**Crystals of two elements compared by mean nearest-neighbour distance, density, birefringence and maximum zone-centre phonon frequency without LO shift**

The table lists the mean nearest-neighbour distance, density, birefringence and maximum zone-centre phonon frequency without LO shift of 6 crystals of two elements, all calculated with PBE+D3(BJ) in VASP.

| crystal | structure | mean nearest-neighbour distance (Å) | density (g/cm³) | birefringence, extraordinary less ordinary index | max. phonon at Γ, no LO shift (cm⁻¹) |
|---|---|---|---|---|---|
| CdBr2 | P6_3mc | 2.7984 | 5.198 | -0.17 | 179.34 |
| SbI3 | R-3 | 3.0175 | 5.168 | -0.34 | 165.03 |
| GaP | zinc blende | 2.3578 | 4.143 | 0.00 | 357.10 |
| BaCl2 | fluorite | 3.1727 | 3.516 | 0.00 | 163.65 |
| CsCl | rock salt | 3.4873 | 3.296 | 0.00 | 98.64 |
| SbCl3 | R-3 | 2.4575 | 2.946 | -0.25 | 323.94 |

Sorting the crystals by mean nearest-neighbour distance leaves their birefringence without any recognisable pattern.